We calculated the band gap, ionisation energy and electron affinity of 6 films with (11-20) faces that contain phosphorus. The method was PBE+D3. The program was SIESTA. The results are collected in the table below. Before these calculations, the structures were relaxed. The method used for that step was PBEsol.

```
crystal,crystal structure,film,band gap (eV),ionisation energy (eV),electron affinity (eV)
Al4GaSb3P2(11-20),R3m,4.2 Å,1.612,5.16,3.54
AlGa2AsP2(11-20),P3m1,7.8 Å,1.191,5.26,4.07
GaIn3P4(11-20),R3m,4.1 Å,1.864,5.30,3.43
Ga5AsP4(11-20),R3m,3.9 Å,1.821,5.41,3.59
GaInP2(11-20),P3m1,6.0 Å,1.100,5.43,4.33
Al3AsP2(11-20),P3m1,7.8 Å,1.251,5.43,4.18
```

Let us start with the electron affinity. GaInP2(11-20) has the largest electron affinity in the table, at 4.33 eV. GaIn3P4(11-20) has the smallest, at 3.43 eV. A pattern appears when we sort by band gap. As the band gap becomes larger, the electron affinity mostly becomes smaller. Some crystals may break the pattern. Be careful with this trend. For Ga5AsP4(11-20), the band gap is 1.821 eV and the electron affinity is 3.59 eV. For Al4GaSb3P2(11-20), the band gap is 1.612 eV and the electron affinity is 3.54 eV. Here the larger band gap comes with an electron affinity that is larger.